Crystals that contain oxygen: volume per atom, density, band gap and formation energy

The table lists the volume per atom, density, band gap and formation energy of 18 crystals that contain oxygen, calculated with LDA in SIESTA.

```
crystal     structure  volume per atom (Å³)  density (g/cm³)  band gap (eV)  formation energy (eV/atom)
HfTaO4         P2_1/c                11.736            9.985            0.0                      −3.474
HfTiO4          P-4m2                 9.969            8.061            2.4                      −3.670
TiWO4         P-42_1m                10.581            7.734            0.0                      −2.886
SrNb2PbO6       Fm-3m                12.814            7.472            0.0                      −2.973
VAg4O4            I-4                13.856            7.276            0.0                      −1.132
Cu2PdO4        I4_1/a                 9.821            7.186            0.0                      −0.791
VWMo2SeO7          Cm                12.128            7.047            0.0                      −2.144
Zn3CdO4         P-43m                12.382            6.245            0.5                      −1.575
Sc2Cd3SnO8         Cm                13.369            5.978            1.1                      −2.305
GaCuO2            R3m                11.508            5.962            0.0                      −1.319
YIO            P4/nmm                22.283            5.758            3.2                      −3.255
NaAgO          P4/mmm                14.467            5.619            0.0                      −0.927
Li4Mn3NiO8       R-3m                 7.949            4.952            0.0                      −2.066
Mg2Zn3O5          R3m                11.505            4.687            1.6                      −2.241
RbLiO        P6_3/mmc                14.465            4.148            2.5                      −1.642
BeAlGaO4       P2_1/m                10.516            3.829            3.6                      −2.779
HfSiO4           P321                19.657            3.809            4.9                      −3.281
RbAlC2O6          R-3                11.591            3.330            4.5                      −2.240
```

Where the density is higher, the band gap is mostly smaller. HfTiO4 departs from this tendency: its density is higher than that of GaCuO2 (8.061 g/cm³ against 5.962 g/cm³), yet its band gap is larger (2.4 eV against 0.0 eV). Of the crystals listed, HfTaO4 has the highest density (9.985 g/cm³) and RbAlC2O6 the lowest (3.330 g/cm³).